Values of outward shift of the neighbours and defect formation energy for a set of aluminium vacancies in crystals that contain phosphorus

We look at 12 aluminium vacancies in crystals that contain phosphorus in this table. The columns hold the outward shift of the neighbours and defect formation energy. Every value was calculated with VASP 6.6.1 using PBE.

| crystal | crystal structure | defect | mean outward shift of neighbours (Å) | defect formation energy (eV) |
|---|---|---|---|---|
| Al5Ga3Sb4P4 | R3m | Al vacancy (site 3 of 5), cell of 47 atoms | −0.5 | 2.634 |
| AlIn3P4 | P-43m | Al vacancy, cell of 31 atoms | −0.1 | 4.997 |
| AlGaInP3 | Cm | Al vacancy, cell of 35 atoms | −0.1 | 4.880 |
| Al2Ga2AsP3 | Pmm2 | Al vacancy, cell of 31 atoms | −0.1 | 4.616 |
| AlGa2P3 | P3m1 | Al vacancy, cell of 23 atoms | 0.0 | 4.640 |
| AlGaPN | P3m1 | Al vacancy (next to 3 N), cell of 35 atoms | 0.8 | 3.187 |
| Al3Ga3AsP5 | Cm | Al vacancy (next to 1 As and 3 P), cell of 23 atoms | 0.0 | 4.412 |
| Al4PN3 | Pm | Al vacancy (site 1 of 4), +1.5% biaxial strain in the (001) plane, cell of 31 atoms | 0.2 | 2.957 |
| Al8AsP7 | Pmm2 | Al vacancy (site 5 of 6), cell of 31 atoms | 0.4 | 4.185 |
| Al2InAs2P | Imm2 | Al vacancy (next to 2 As and 2 P), cell of 29 atoms | −0.1 | 4.350 |
| Al4SbAsP2 | P-42m | Al vacancy, cell of 31 atoms | −0.2 | 3.361 |
| Al6GaBP8 | P-42m | Al vacancy (site 2 of 3), cell of 31 atoms | −0.1 | 4.616 |

Look at the outward shift of the neighbours and defect formation energy columns side by side. No clear trend appears in this set. Now group the crystals. Take the 3 that contain indium. Their defect formation energy averages 4.742 eV. For the rest, the average is 3.845 eV. Start with the extremes. The Al vacancy in AlIn3P4 has the highest defect formation energy in the table, at 4.997 eV. The Al vacancy in Al5Ga3Sb4P4 has the lowest, at 2.634 eV. The defects are neutral. Their energies are for atoms exchanged with the pure elements.